### Calculated band gap, electron affinity and ionisation energy for single layers

For 9 single layers, the table gives the band gap, electron affinity and ionisation energy as calculated with PBEsol+SOC in GPAW. Before these calculations, the structures had been relaxed with another method, PBE.

| crystal | band gap (eV) | electron affinity (eV) | ionisation energy (eV) |
|---|---|---|---|
| HfO2 | 3.48 | 3.24 | 6.713 |
| TeO2 | 2.43 | 3.69 | 6.115 |
| WSe2 | 1.23 | 3.69 | 4.921 |
| MoSe2 | 1.33 | 3.97 | 5.294 |
| Zr2Se3S | 0.37 | 5.30 | 5.665 |
| ZrS2 | 1.07 | 5.35 | 6.420 |
| Zr2SeS3 | 0.72 | 5.35 | 6.071 |
| ZrSeS | 0.44 | 5.37 | 5.817 |
| WS2 | 0.00 | 5.49 | 5.532 |

A larger band gap mostly goes with a smaller electron affinity in this table. Against this tendency, ZrS2 has a larger band gap than Zr2Se3S (1.07 eV against 0.37 eV) and still a larger electron affinity (5.35 eV against 5.30 eV).

HfO2 has the largest band gap in the table, 3.48 eV, and WS2 the smallest, 0.00 eV. Averaged over the 5 crystals that contain sulfur, the band gap is 0.52 eV, compared with 2.12 eV for the rest.